**Mean nearest-neighbour distance and formation energy for a set of crystals that contain arsenic**

Listed here are the mean nearest-neighbour distance and formation energy of 7 crystals that contain arsenic, as obtained from PET-OMat-S calculations run in UPET.

| crystal | structure | mean nearest-neighbour distance (Å) | formation energy (eV/atom) |
|---|---|---|---|
| Al5As2P3 | Imm2 | 2.4034 | -0.57 |
| GaIn3Bi3As | Pmm2 | 2.8213 | 0.00 |
| In4Sb2AsP | P-42m | 2.6982 | -0.14 |
| Mg2AsBr | R3m | 2.5842 | -0.77 |
| Ba10As5Br4Cl | R-3m | 3.3389 | -1.68 |
| AlSb2As3 | I-4m2 | 2.6490 | 0.10 |
| Al4SbAs3 | P3m1 | 2.5098 | -0.37 |

The formation energy does not follow the mean nearest-neighbour distance in any clear way here. The mean formation energy is -0.14 eV/atom for the 3 crystals that contain antimony and -0.76 eV/atom for all others. The highest formation energy in the table belongs to AlSb2As3, at 0.10 eV/atom. The lowest belongs to Ba10As5Br4Cl, at -1.68 eV/atom.